Below are change in volume per atom, density of states near the Fermi level, distance to the site's neighbours and maximum atomic spin moment of 9 point defects in crystals that contain iron, all computed with PBEsol using VASP 6.6.1.

| crystal | crystal structure | defect | change in volume (%) | DOS within 0.4 eV of the Fermi level (states/eV per atom) | mean distance to neighbours (Å) | max. spin moment of an atom (μB) |
|---|---|---|---|---|---|---|
| Ba2NbFeO6 | P4/mmm | 16.7% N | −2.3 | 0.31 | 2.015 | 2.8 |
| FeNiPdPt | Pmmm | 25% Al | −0.9 | 0.96 | 2.622 | 3.0 |
| Fe2As | P4/nmm | Mn-doped, cell of 24 atoms | 0.2 | 1.01 | 2.499 | 2.1 |
| FeAgO2 | R-3m | 25% Mn | 0.6 | 0.54 | 1.917 | 2.4 |
| Al2FeIr | Heusler | 25% Zn | 0.7 | 0.80 | 2.542 | 0.9 |
| Fe4Co2NiPd | P4mm | 12.5% Ru | 0.9 | 1.03 | 2.585 | 2.8 |
| Fe3Sn | P6_3/mmc | 16.7% Pb | 1.3 | 0.74 | 2.737 | 2.2 |
| ZrFe2 | cubic Laves | Mo-doped, cell of 24 atoms | 1.5 | 1.01 | 2.494 | 1.7 |
| FeB4 | Pnnm | 12.5% P | 15.3 | 0.38 | 1.896 | 0.6 |

Where the change in volume per atom is larger, the maximum atomic spin moment is usually smaller. One case against the tendency is Fe4Co2NiPd with 12.5% Ru versus Mn-doped Fe2As: change in volume per atom 0.9 % against 0.2 %, but maximum atomic spin moment 2.8 μB against 2.1 μB, so the maximum atomic spin moment of Fe4Co2NiPd with 12.5% Ru is larger. Values of change in volume per atom run from −2.3 % (Ba2NbFeO6 with 16.7% N) up to 15.3 % (FeB4 with 12.5% P).